Here we look at 10 films that contain magnesium. For each one the table gives surface energy and density of states near the Fermi level, calculated with r2SCAN using the unnamed plane-wave code.

| crystal | crystal structure | film | surface energy (J/m²) | DOS within 0.2 eV of the Fermi level (states/eV per atom) |
|---|---|---|---|---|
| Mg2Sc6O(111) | Fm-3m | 15.6 Å | 1.263 | 0.95 |
| MgHgS2(110) | P4/mmm | 13.6 Å | 0.331 | 0.16 |
| MgAl5(010) | C2/m | 8.8 Å | 0.973 | 0.38 |
| CaMg2(10-10) | P6_3/mmc | 5.4 Å | 0.689 | 0.76 |
| Mg2ZnAg(110) | Heusler | 14.1 Å | 0.859 | 0.31 |
| MgSc2N(10-10) | P6_3/mmc | 8.3 Å | 1.462 | 0.90 |
| Mg2ZnSi2(001) | P2/c | 13.3 Å | 0.770 | 0.11 |
| BaMgAgGe2(100) | I-4m2 | 6.8 Å | 0.947 | 0.45 |
| MgTi(110) | CsCl type | 11.8 Å | 1.482 | 1.38 |
| MgSi(010) | P-1 | 11.5 Å | 0.761 | 0.19 |

Most crystals with a higher density of states near the Fermi level also have a higher surface energy. This is a tendency, not a strict rule. Not every pair fits. Compare CaMg2(10-10) (density of states near the Fermi level 0.76 states/eV per atom, surface energy 0.689 J/m²) with Mg2ZnAg(110) (density of states near the Fermi level 0.31 states/eV per atom, surface energy 0.859 J/m²). The density of states near the Fermi level is higher for CaMg2(10-10), and yet the surface energy is lower. For the density of states near the Fermi level, the two ends of the range are MgTi(110) and Mg2ZnSi2(001). MgTi(110) sits at the top with 1.38 states/eV per atom, and Mg2ZnSi2(001) sits at the bottom with 0.11 states/eV per atom.